### Electron affinity and band gap for films that contain tellurium

We calculated the electron affinity and band gap of 8 films that contain tellurium with r2SCAN+rVV10, using VASP, and the results are listed below. Before running these calculations, we relaxed all structures with r2SCAN.

```
crystal         crystal structure    film  electron affinity (eV)  band gap (eV)
PbTe(110)               rock salt  11.4 Å                   4.229           0.49
CdTe(10-10)              wurtzite   4.0 Å                   3.444           2.12
Ge2Sb2Te5(010)                 Cm  12.0 Å                   4.052           0.61
MgTe(11-20)              wurtzite  13.7 Å                   2.938           3.23
Cd2TeSe(100)               Pmn2_1   8.9 Å                   4.011           1.77
InTlTe2(101)               I4/mcm  10.9 Å                   3.975           1.11
RuTe2(001)                   Pa-3  12.8 Å                   4.539           0.53
PdTeSe(11-20)                P3m1   3.9 Å                   4.124           0.68
```

On the whole, a larger band gap goes with a smaller electron affinity in this table. Expect some exceptions. Compare Cd2TeSe(100) with InTlTe2(101): Cd2TeSe(100) has a larger band gap (1.77 eV versus 1.11 eV), and still its electron affinity of 4.011 eV is larger than the 3.975 eV of InTlTe2(101). RuTe2(001) comes out on top in electron affinity, at 4.539 eV, while MgTe(11-20) sits at the bottom with 2.938 eV.